## The distance to the site's neighbours and change in volume per atom of lead-doped crystals from calculation

Every value in the table below is a calculated one: SevenNet 0.13.0 was used with SevenNet-0 to obtain the distance to the site's neighbours and change in volume per atom of 11 lead-doped crystals.

```
crystal,crystal structure,defect,mean distance to neighbours (Å),change in volume (%)
Zr2InN,P6_3/mmc,"Pb-doped, cell of 32 atoms",3.23,0.211
Al2Cu3Pt5,C2/m,"Pb-doped, cell of 30 atoms",2.91,2.918
AlInSbP,Pmm2,"Pb-doped, cell of 32 atoms",2.89,1.179
InAs,wurtzite,"Pb-doped, cell of 48 atoms",2.83,0.992
CrCuS2,R3m,"Pb-doped, cell of 28 atoms",2.80,4.769
Al2In3As5,Imm2,"Pb-doped, cell of 30 atoms",2.80,1.548
Ga4SbAs3,P3m1,"Pb-doped, cell of 32 atoms",2.79,3.269
AlGa2P3,P3m1,"Pb-doped, cell of 36 atoms",2.67,2.477
YAl2GaN4,P-42m,"Pb-doped, cell of 32 atoms",2.34,3.289
LiH,rock salt,"Pb-doped, cell of 54 atoms",2.26,4.872
Al2O3,C2/m,"Pb-doped, cell of 30 atoms",2.24,5.744
```

Of all the crystals in the table, Pb-doped Zr2InN has the largest distance to the site's neighbours, at 3.23 Å, and Pb-doped Al2O3 the smallest distance to the site's neighbours, at 2.24 Å. The distance to the site's neighbours runs against the change in volume per atom here. In most pairs of crystals, the one with the larger change in volume per atom has the smaller distance to the site's neighbours. One exception is worth pointing out: Pb-doped CrCuS2 has a larger change in volume per atom than Pb-doped AlGa2P3 (4.769 % against 2.477 %), but its distance to the site's neighbours is larger, 2.80 Å compared with 2.67 Å.